Calculated minimum optical phonon frequency, Young's modulus and volume per atom for crystals of space group Pm that contain arsenic

Minimum optical phonon frequency, Young's modulus and volume per atom of 10 crystals of space group Pm that contain arsenic, from PBEsol calculations in the unnamed plane-wave code.

```
crystal      min. optical phonon at Γ (cm⁻¹)  Young's modulus (GPa)  volume per atom (Å³)
In6Sb3As2P                              30.2                  59.25                30.789
Al2In2BiAs3                             42.0                  71.47                27.538
In2AsP                                  40.0                  74.33                26.752
SbAs3                                   63.3                  74.41                23.289
Al2In2SbAs3                             48.6                  77.25                26.750
Al6Sb3As2P                              47.9                  86.25                25.404
Ga6Sb3As2P                              42.0                  88.02                25.053
Al2Ga4SbAs5                             48.4                  96.41                23.720
Al2AsP                                  68.9                 108.22                21.612
Al2Ga4As3P3                             61.8                 115.03                21.432
```

- Crystals with a larger volume per atom mostly have a lower Young's modulus.
- For Al6Sb3As2P the volume per atom is larger than for SbAs3 (25.404 Å³, 23.289 Å³), but the Young's modulus is higher (86.25 GPa, 74.41 GPa).
- For the 4 crystals that contain indium, the mean volume per atom is 27.957 Å³, compared with 23.418 Å³ for the rest.